Calculations with PBEsol in Quantum ESPRESSO give the shear modulus, Fermi velocity and density of states near the Fermi level of the 6 crystals that contain boron listed below.

```
crystal              shear modulus (GPa)  mean Fermi velocity (×10⁵ m/s)  DOS within 0.2 eV of the Fermi level (states/eV per atom)
BP (rock salt)                      47.6                          10.988                                                      0.375
TiB (rock salt)                     83.8                           5.783                                                      0.595
HfB (rock salt)                     92.1                           6.865                                                      0.539
Be2B (antifluorite)                114.3                           9.641                                                      0.247
CoB (CsCl type)                    141.7                           2.995                                                      0.411
MnB2 (P6/mmm)                      185.3                           4.927                                                      0.317
```

- The shear modulus ranges from 47.6 GPa for BP to 185.3 GPa for MnB2.
- Crystals with a higher Fermi velocity mostly have a lower shear modulus.
- The tendency does not hold for Be2B and TiB. The Fermi velocity of Be2B is higher (9.641 ×10⁵ m/s against 5.783 ×10⁵ m/s), but its shear modulus is higher (114.3 GPa against 83.8 GPa).